The table below lists the maximum atomic spin moment, lattice parameter a, degree of spin polarisation near the Fermi level and density of 7 crystals of the Cu3Au type, as calculated with LAK in VASP.

| crystal | max. spin moment of an atom (μB) | a (Å) | degree of spin polarisation (%) | density (g/cm³) |
|---|---|---|---|---|
| FePt3 | 3.61 | 3.9440 | 35.5 | 17.35 |
| FePd3 | 3.59 | 3.9558 | 52.7 | 10.06 |
| GaNi3 | 0.43 | 3.6011 | 43.3 | 8.74 |
| CoNi3 | 2.11 | 3.5523 | 85.0 | 8.71 |
| FeNi3 | 3.31 | 3.5804 | 55.5 | 8.39 |
| FeCo3 | 3.04 | 3.6118 | 61.6 | 8.20 |
| AlNi3 | 0.42 | 3.5785 | 44.6 | 7.36 |

A broad positive relation between maximum atomic spin moment and density is observed: a larger maximum atomic spin moment mostly goes with a higher density. Compare FeNi3 and GaNi3: the maximum atomic spin moment is larger for FeNi3 (3.31 μB against 0.43 μB), whereas the density of FeNi3 is lower (8.39 g/cm³ against 8.74 g/cm³). This does not follow the tendency. The 4 crystals that contain nickel have a mean density of 8.30 g/cm³, against 11.87 g/cm³ for the rest.